**Point defects in crystals that contain scandium: distance to the site's neighbours, substitution energy and change in volume per atom**

The following 9 point defects in crystals that contain scandium were calculated with SevenNet-l3i5 in SevenNet, and the table gives their distance to the site's neighbours, substitution energy and change in volume per atom.

```json
[
  {"crystal": "Sc2GaInO6", "crystal structure": "Cm", "defect": "F-doped, cell of 30 atoms", "mean distance to neighbours (Å)": 2.089, "substitution energy (eV)": -0.366, "change in volume (%)": -0.050},
  {"crystal": "Sc3Al2N5", "crystal structure": "C2/m", "defect": "C-doped, cell of 30 atoms", "mean distance to neighbours (Å)": 2.183, "substitution energy (eV)": 3.396, "change in volume (%)": 0.936},
  {"crystal": "ScAlO3", "crystal structure": "R32", "defect": "N-doped, cell of 40 atoms", "mean distance to neighbours (Å)": 1.976, "substitution energy (eV)": 4.933, "change in volume (%)": 0.472},
  {"crystal": "Sc5InN6", "crystal structure": "P-3m1", "defect": "Si-doped, cell of 36 atoms", "mean distance to neighbours (Å)": 2.496, "substitution energy (eV)": 4.925, "change in volume (%)": 3.273},
  {"crystal": "Sc2AlInN4", "crystal structure": "P2/m", "defect": "Ti-doped, cell of 32 atoms", "mean distance to neighbours (Å)": 2.199, "substitution energy (eV)": -1.384, "change in volume (%)": 0.210},
  {"crystal": "Sc3In2N5", "crystal structure": "C2/m", "defect": "C-doped, cell of 30 atoms", "mean distance to neighbours (Å)": 2.301, "substitution energy (eV)": 2.353, "change in volume (%)": 0.367},
  {"crystal": "ScTaN2", "crystal structure": "P6_3/mmc", "defect": "V-doped, cell of 32 atoms", "mean distance to neighbours (Å)": 2.164, "substitution energy (eV)": 2.855, "change in volume (%)": -0.679},
  {"crystal": "YSc2N3", "crystal structure": "I4/mmm", "defect": "C-doped, cell of 30 atoms", "mean distance to neighbours (Å)": 2.345, "substitution energy (eV)": 3.105, "change in volume (%)": 0.505},
  {"crystal": "Sc3InN4", "crystal structure": "P4/mmm", "defect": "C-doped, cell of 32 atoms", "mean distance to neighbours (Å)": 2.287, "substitution energy (eV)": 2.800, "change in volume (%)": 0.450}
]
```

Si-doped Sc5InN6 has the largest change in volume per atom in this set (3.273 %). The smallest value is that of V-doped ScTaN2 (-0.679 %). A larger change in volume per atom mostly goes with a higher substitution energy in this set. The tendency does not hold for C-doped Sc3Al2N5 compared with N-doped ScAlO3. With a larger change in volume per atom (0.936 %, against 0.472 % for N-doped ScAlO3), C-doped Sc3Al2N5 has a lower substitution energy, 3.396 eV against 4.933 eV.